Crystals that contain aluminium compared by volume per atom and formation energy

This table collects 8 crystals that contain aluminium together with their volume per atom and formation energy. The values come from calculations with PBEsol, run in VASP 6.6.1. Unlike the other columns, the mean atomic mass is not calculated from the crystal structure but from the formula alone.

```
crystal              volume per atom (Å³)  formation energy (eV/atom)  mean atomic mass (u)
Sc4Al3GaO12 (R3)                     10.2                     -3.1742                  26.1
AlB3As2N2 (Cm)                       10.9                     -0.2333                  29.7
BaAl2RuO6 (R32)                      11.0                     -1.9946                  38.8
Zr2AlN3 (I4/mmm)                     10.9                     -1.6121                  41.9
Li8AlGa3Rh4 (P-43m)                  13.0                     -0.4585                  44.0
YAl4Ni3 (Im-3m)                      14.7                     -0.0786                  46.6
AlInP2 (Ima2)                        22.8                     -0.3716                  50.9
AlIn4Sb4As (P4mm)                    26.5                      0.0898                 104.8
```

Crystals with a higher mean atomic mass mostly have a larger volume per atom as well. Zr2AlN3 and BaAl2RuO6 go against this. With 41.9 u, Zr2AlN3 has the higher mean atomic mass (for BaAl2RuO6 it is 38.8 u), but the volume per atom of Zr2AlN3, 10.9 Å³, is smaller than that of BaAl2RuO6, 11.0 Å³. Of all the crystals in the table, AlIn4Sb4As has the largest volume per atom, 26.5 Å³, and Sc4Al3GaO12 has the smallest, 10.2 Å³.